**Crystals that contain hafnium: mean nearest-neighbour distance and density**

We calculated the mean nearest-neighbour distance and density of 14 crystals that contain hafnium with PBE, using VASP 6.6.1. The results are collected in the table. We did not compute the mean atomic mass. It was obtained from the chemical formula.

| crystal | mean nearest-neighbour distance (Å) | density (g/cm³) | mean atomic mass (u) |
|---|---|---|---|
| HfSi3Ge2C2 (P3m1) | 2.1442 | 5.99 | 54.00 |
| Hf3SiO8 (P2/m) | 1.9605 | 8.30 | 57.63 |
| HfNb2VN4 (P-6m2) | 2.1852 | 9.25 | 58.91 |
| Ba4ZrHfSn2O12 (I4/mmm) | 2.2656 | 6.98 | 62.42 |
| Na2Hf2O5 (P4/mmm) | 2.1680 | 6.23 | 53.66 |
| HfSi4C5 (P3m1) | 1.9216 | 5.03 | 35.09 |
| HfSnS4 (I-4) | 2.4101 | 3.74 | 70.91 |
| HfTi2SnS8 (C222) | 2.4179 | 3.79 | 54.12 |
| ZrHfNb2WN5 (Imm2) | 2.1933 | 10.56 | 70.94 |
| HfFePdSi2 (I-4m2) | 2.4447 | 8.99 | 79.39 |
| Ca2HfRuO6 (P4/mmm) | 2.1480 | 5.85 | 45.57 |
| HfRuSi2 (Pmma) | 2.5329 | 8.90 | 83.93 |
| Hf4Ni7Ge6 (Im-3m) | 2.5430 | 10.46 | 91.80 |
| Hf2TaNbC4 (I4/mmm) | 2.2580 | 11.91 | 84.86 |

On the whole, the density tended to be higher where the mean atomic mass was higher. Comparing HfSnS4 with Na2Hf2O5 gave an exception. HfSnS4 had a higher mean atomic mass, 70.91 u against 53.66 u, and still a density that was lower, 3.74 g/cm³ against 6.23 g/cm³.

Although the atoms of HfSnS4 were heavier, it was the less dense of the two, because they took up more room: 31.5 Å³ per atom against 14.3 Å³ for Na2Hf2O5. The 3 crystals that contain niobium had a mean density of 10.57 g/cm³, the others one of 6.75 g/cm³.